Lattice parameter c and elastic constant C11 of crystals with the rutile structure

For 7 crystals with the rutile structure, the lattice parameter c and elastic constant C11 were calculated with PET-OMAD-S in UPET 0.3.1 and are given in the table.

| crystal | c (Å) | C11 (GPa) |
|---|---|---|
| K2O | 4.1775 | 33.16 |
| BeH2 | 2.3013 | 100.25 |
| RhO2 | 3.0784 | 263.17 |
| RuO2 | 3.1006 | 289.89 |
| OsO2 | 3.1828 | 307.91 |
| IrO2 | 3.1536 | 322.14 |
| WO2 | 2.6748 | 394.52 |

The elastic constant C11 and the lattice parameter c appear unrelated across these crystals. Among these crystals, the elastic constant C11 is highest for WO2 (394.52 GPa) and lowest for K2O (33.16 GPa).